Using MS2 in GPAW, the band gaps were calculated for 10 crystals of two elements, and the results are tabulated below. The geometries used were relaxed with PBE in advance. Mean atomic masses are taken from the formulae, not from the calculations.

```
crystal  structure  band gap (eV)  mean atomic mass (u)
ZrO2      P4_2/nmc           4.43                  41.1
GeO2        rutile           1.47                  34.9
ZrS2      P4_2/nmc           1.18                  51.8
SnO2      P4_2/nmc           0.98                  50.2
ZrSe2     P4_2/nmc           0.71                  83.1
MgIn3       I4/mmm           0.00                  92.2
CoSi         P2_13           0.00                  43.5
RhSi        P2_1/c           0.00                  65.5
Au3Pd        Fm-3m           0.00                 174.3
InNi        P6/mmm           0.00                  86.8
```

On the whole, the band gap falls as the mean atomic mass rises. ZrSe2 and CoSi run against this: ZrSe2 has the higher mean atomic mass (83.1 u against 43.5 u), yet its band gap is larger, 0.71 eV against 0.00 eV. The mean band gap is 2.29 eV over the 3 crystals that contain oxygen and 0.27 eV over the remainder.